Band gaps for a set of crystals of two elements

Here we give the band gaps of 17 crystals of two elements. The values come from PBE0 calculations in Quantum ESPRESSO. We did not relax the structures again. They had been relaxed with PBEsol before. The calculations do not give the mean atomic mass. We obtain it from the formula.

```
crystal    structure  mean atomic mass (u)  band gap (eV)
SrF2        fluorite                 41.87          9.819
Cu2O           Pn-3m                 47.70          2.723
LiO             Pnma                 11.47          5.086
LiBr        wurtzite                 43.42          6.913
SiO2          rutile                 20.03          8.226
AgBr     zinc blende                 93.89          2.988
TiC      zinc blende                 29.94          1.794
ZnO      zinc blende                 40.69          2.997
SiC      zinc blende                 20.05          2.978
TiO2           Fd-3m                 26.62          5.725
LiO             C2/m                 11.47          5.631
SiO2        P4_12_12                 20.03          8.175
RbBr       rock salt                 82.69          6.171
Ca3P2          P-3m1                 36.44          2.285
CsBr       CsCl type                106.41          6.544
Li3P        P6_3/mmc                 12.95          1.943
LiO            P-6m2                 11.47          4.620
```

Of all crystals here, SrF2 has the largest band gap. Its value is 9.819 eV. The smallest band gap belongs to TiC, with 1.794 eV. No clear pattern connects the band gap with the mean atomic mass in this table. AgBr and SiC are close in band gap, with 2.988 eV and 2.978 eV. In mean atomic mass they are far apart, at 93.89 u and 20.05 u.